Crystals of four elements: Debye temperature and shear modulus

Here we have 17 crystals of four elements, and for each one the Debye temperature and shear modulus were calculated with MACE-MPA-0, using MACE.

```
crystal	structure	elastic Debye temperature (K)	shear modulus (GPa)
CaLu2CrO6	R-3	393	53.37
Sr2ZrHfO6	Pmm2	426	59.92
BaSi3GeO9	P-6c2	564	63.42
YZnAlPd	F-43m	139	7.59
Sc2AlGa3N6	Pm	648	99.64
YMn6Si4Ge2	P6/mmm	496	81.86
CdPb2Se2S	Immm	187	20.94
Sc2CdSi2O8	P-3c1	357	22.79
ZrHf2Sn3N8	P1	237	21.75
HfTiSi2Ge2	C2	450	87.06
Rb3KSn2I12	P1	70	2.29
Na8TiSn3O12	C2	493	52.23
Al3NiCuRu	Amm2	437	61.11
Mg3ZnGe2O8	R-3m	647	84.70
HfTi2NbN4	Pmm2	568	116.94
ZrHfVN3	Imm2	552	124.12
BaCaTi2O6	P4mm	450	48.54
```

The shear modulus and the Debye temperature go the same way on the whole, in that the higher the one, the higher the other, as a rule rather than without fail. An exception is HfTiSi2Ge2: its shear modulus is higher than that of BaSi3GeO9 (87.06 GPa against 63.42 GPa), yet its Debye temperature is lower (450 K against 564 K).

If you run down the column, Sc2AlGa3N6 has the highest Debye temperature at 648 K, and Rb3KSn2I12 has the lowest at 70 K. Of the crystals here, 3 contain tin. Their mean Debye temperature is 267 K, against 451 K for the others.